Crystals of two elements: calculated volume per atom, density of states near the Fermi level and minimum optical phonon frequency

Here we look at 12 crystals of two elements. Their volume per atom, density of states near the Fermi level and minimum optical phonon frequency, given in the table, come from calculations with rev-vdW-DF2 carried out in CP2K 2026.2.

| crystal | structure | volume per atom (Å³) | DOS within 0.2 eV of the Fermi level (states/eV per atom) | min. optical phonon at Γ (cm⁻¹) |
|---|---|---|---|---|
| IrS2 | rutile | 17.6 | 0.9 | −113 |
| NiSb2 | Pnnm | 22.1 | 0.4 | 78 |
| SrN2 | I4/mmm | 15.3 | 0.5 | 246 |
| Li3Y | Fm-3m | 23.5 | 1.1 | 225 |
| CaN2 | I4/mmm | 12.7 | 0.5 | 277 |
| WN | WC type | 10.2 | 0.5 | 469 |
| VS2 | CdI2 type | 16.8 | 0.7 | 243 |
| TiB2 | P6/mmm | 8.5 | 0.1 | 517 |
| YAl3 | Fm-3m | 20.3 | 0.6 | 143 |
| IrSe2 | rutile | 21.1 | 1.2 | −98 |
| GePb | wurtzite | 33.4 | 0.2 | 18 |
| AuSn | NiAs type | 24.1 | 0.3 | 48 |

The minimum optical phonon frequency ranges from −113 cm⁻¹ for IrS2 up to 517 cm⁻¹ for TiB2. The minimum optical phonon frequency and the volume per atom tend to move in opposite directions: where the minimum optical phonon frequency is higher, the volume per atom is usually smaller. A case that runs against it is Li3Y, whose minimum optical phonon frequency of 225 cm⁻¹ exceeds the −113 cm⁻¹ of IrS2, while its volume per atom of 23.5 Å³ is larger than the value for IrS2, 17.6 Å³. Once more the tendency fails for AuSn and IrSe2. Of the two, AuSn shows the higher minimum optical phonon frequency, 48 cm⁻¹ against −98 cm⁻¹, but AuSn's volume per atom of 24.1 Å³ is larger than the value of 21.1 Å³ obtained for IrSe2. Taking the 3 crystals that contain nitrogen as one group, we find a mean minimum optical phonon frequency of 331 cm⁻¹, and for all other crystals 118 cm⁻¹. The table reports phonon frequencies, and the negative ones deserve a word of explanation. By convention they mark imaginary frequencies, which show that the structure would not remain stable in this form.